This table gathers calculated density, minimum direct gap and mean nearest-neighbour distance for 17 crystals that contain zirconium. The calculations were done in VASP 6.6.1 with r2SCAN.

```
crystal,structure,density (g/cm³),minimum direct gap (eV),mean nearest-neighbour distance (Å)
ZrSnO4,C2,3.066,3.3,1.9440
Ba3Zr2S7,I4/mmm,4.209,1.1,2.6996
BaZrAl2O6,P2_1/c,4.600,4.7,1.8686
ZrHfS4,Cmmm,4.816,0.6,2.5185
SrCaZr2O6,I-42m,4.973,4.3,2.1793
ZrSiO4,P2_1/c,5.043,3.2,1.8219
BaZrAl2O6,I-42m,5.861,3.4,2.0173
ZrSnO3,P4mm,5.916,2.4,2.0972
BaZr2SnO6,Cmcm,6.013,2.9,2.1934
ZrHfSi2O8,Pmmm,6.015,2.5,1.8905
La2Zr2O7,Fd-3m,6.015,4.5,2.1701
ZrGeO4,P4/nbm,6.089,4.2,1.8573
Zr2HfSiO8,Amm2,6.653,4.2,1.9106
Ce2ZrO6,P-3m1,6.857,2.1,2.2551
Ce3ZrO8,P4/mmm,6.935,2.2,2.3037
ZrHf2SiO8,Cmmm,7.428,3.2,1.9204
ZrPbN2,R-3m,9.133,1.3,2.3667
```

The minimum direct gap and the mean nearest-neighbour distance mostly move in opposite directions here. SrCaZr2O6 and ZrHfSi2O8 go against this. Although SrCaZr2O6 has the larger minimum direct gap of the two, 4.3 eV against 2.5 eV, its mean nearest-neighbour distance is larger, 2.1793 Å against 1.8905 Å. The largest mean nearest-neighbour distance belongs to Ba3Zr2S7 (2.6996 Å). The smallest mean nearest-neighbour distance belongs to ZrSiO4 (1.8219 Å).